### Results for single layers: mean nearest-neighbour distance and ionisation energy

Each row of the table is one of 17 single layers. The columns hold mean nearest-neighbour distance and ionisation energy, and these were computed in SIESTA with PW91.

| crystal | mean nearest-neighbour distance (Å) | ionisation energy (eV) |
|---|---|---|
| CaO | 2.351 | 3.455 |
| CrMoGe2Te6 | 2.652 | 5.132 |
| Bi2Te3 | 3.139 | 5.437 |
| GeO | 1.956 | 5.495 |
| Bi2Sb2Te3S3 | 2.860 | 5.586 |
| InS | 2.575 | 5.778 |
| MoS2 | 2.426 | 6.004 |
| Zr2HfS6 | 2.560 | 6.379 |
| CrBr3 | 2.530 | 6.390 |
| BiI3 | 3.133 | 6.432 |
| CrBr2Cl | 2.448 | 6.458 |
| PbI2 | 3.286 | 6.534 |
| TiSnS4 | 2.499 | 6.552 |
| MnCdCl4 | 2.586 | 6.763 |
| CrCl3 | 2.363 | 6.830 |
| PbBr2 | 3.091 | 7.147 |
| PbCl2 | 2.956 | 7.490 |

Put the ionisation energy column next to the mean nearest-neighbour distance column and no pattern appears. In this set there is no clear link between them. The 3 crystals that contain lead have a mean ionisation energy of 7.057 eV. For the rest, the mean is 5.907 eV.